Crystals that contain silicon and their band gap, density and effective electron mass

This update covers 9 crystals that contain silicon, with the band gap, density and effective electron mass of each calculated with PBE in SIESTA 5.4.2.

\begin{tabular}{lrrr}
\hline
crystal & band gap (eV) & density (g/cm³) & electron mass (mₑ) \\
\hline
Mg4TiSiO8 (F-43m) & 4.5 & 3.45 & 1.0 \\
Zn4SiGe2SnN8 (P1) & 1.6 & 5.72 & 0.2 \\
Si3SnO8 (Fmm2) & 3.1 & 2.22 & 1.6 \\
Ge2SiN4 (Pm) & 2.3 & 4.46 & 0.3 \\
Mg3CdSi2Ge2N8 (P1) & 2.3 & 4.31 & 0.3 \\
SiGeC2O8 (P1) & 4.0 & 2.86 & 1.4 \\
MgSiAs2 (Pna2\_1) & 1.5 & 3.43 & 0.1 \\
ZrSiGeSnO8 (P-1) & 1.7 & 5.56 & 0.3 \\
Mg4HfSiO8 (F-43m) & 4.0 & 4.70 & 0.4 \\
\hline
\end{tabular}

Of the crystals in the table, Mg4TiSiO8 has the largest band gap, at 4.5 eV, and MgSiAs2 the smallest, at 1.5 eV. As a rough rule here, the larger the band gap, the larger the effective electron mass. The trend does not hold for Mg4TiSiO8 compared with Si3SnO8. With 4.5 eV against 3.1 eV, Mg4TiSiO8 has the larger band gap, but its effective electron mass of 1.0 mₑ is smaller than that of Si3SnO8, which is 1.6 mₑ. The 5 crystals that contain oxygen have a mean band gap of 3.5 eV, compared with 1.9 eV for the rest.